## Calculated Poisson's ratio and elastic constant C11 across crystals that contain selenium

The table below lists Poisson's ratio and elastic constant C11 for 16 crystals that contain selenium, all calculated with MACE-MPA-0+D3(BJ) in MACE.

```
crystal        structure  Poisson's ratio  C11 (GPa)
CdSe         zinc blende             0.38         51
GaInTeSe           P-3m1             0.27         53
Cd3Hg3Se5S          P3m1             0.39         59
InSbSe3              R3m             0.34         70
SbAsTeSe2            R3m             0.32         77
In4SeS3              R3m             0.25         79
ZnSe3C              R-3c             0.35         80
Al2CuAgSe4           I-4             0.37         81
ZnSe         zinc blende             0.32         85
BaSe           rock salt             0.26         96
Ga2SeS             P-6m2             0.26        106
ZrSe2          CdI2 type             0.19        108
Hf3Se5S             P31m             0.19        121
Zr2Hf3Se7S3         P3m1             0.20        121
Mg3Zn2Se5         I4/mmm             0.25        135
WMoSe4             P-6m2             0.24        189
```

The highest elastic constant C11 in the table belongs to WMoSe4 (189 GPa), the lowest to CdSe (51 GPa). On the whole, a crystal with a higher elastic constant C11 usually has a lower Poisson's ratio. Look at Al2CuAgSe4 and GaInTeSe to see that the rule is not strict: Al2CuAgSe4 has a higher elastic constant C11 (81 GPa against 53 GPa), but a higher Poisson's ratio (0.37 against 0.27). Compare In4SeS3 and ZnSe3C: almost equal in elastic constant C11 (79 GPa against 80 GPa), but well apart in Poisson's ratio (0.25 against 0.35). The 3 crystals that contain indium have a mean elastic constant C11 of 67 GPa, and the others one of 101 GPa.